Using optB86b-vdW in VASP 6.6.1, we calculated the minimum direct gap and lattice parameter a of 16 crystals of space group P3m1 that contain sulfur, and the results are listed below.

| crystal | minimum direct gap (eV) | a (Å) |
|---|---|---|
| W2TeSe2S | 0.8 | 3.3186 |
| HgGeS | 1.4 | 3.4947 |
| ZnPbS2 | 1.5 | 3.9070 |
| Hf3Se2S4 | 1.3 | 3.6529 |
| Al4TeSeS2 | 1.1 | 3.7509 |
| SnSeS | 0.7 | 3.7647 |
| W2Se3S | 1.3 | 3.2640 |
| BeCdSeS | 0.9 | 3.8163 |
| PtSeS | 0.7 | 3.6466 |
| Mo2Se3S | 1.2 | 3.2646 |
| WMoTe2S2 | 1.3 | 3.3442 |
| SiSeS | 1.4 | 3.3982 |
| MgPbS2 | 1.6 | 4.0839 |
| Ga4TeSeS2 | 0.3 | 3.7797 |
| Ga4Te2SeS | 0.3 | 3.9120 |
| ZrSeS | 0.6 | 3.7110 |

Of all entries, MgPbS2 has the largest lattice parameter a at 4.0839 Å, and W2Se3S has the smallest lattice parameter a at 3.2640 Å. There is no obvious link between minimum direct gap and lattice parameter a among these crystals. Splitting the table, the 3 entries that contain tungsten come out at a mean lattice parameter a of 3.3089 Å, compared with 3.7063 Å for the remainder. Calculations of this kind say nothing about whether all these crystals can be made. Some of them exist only as predictions.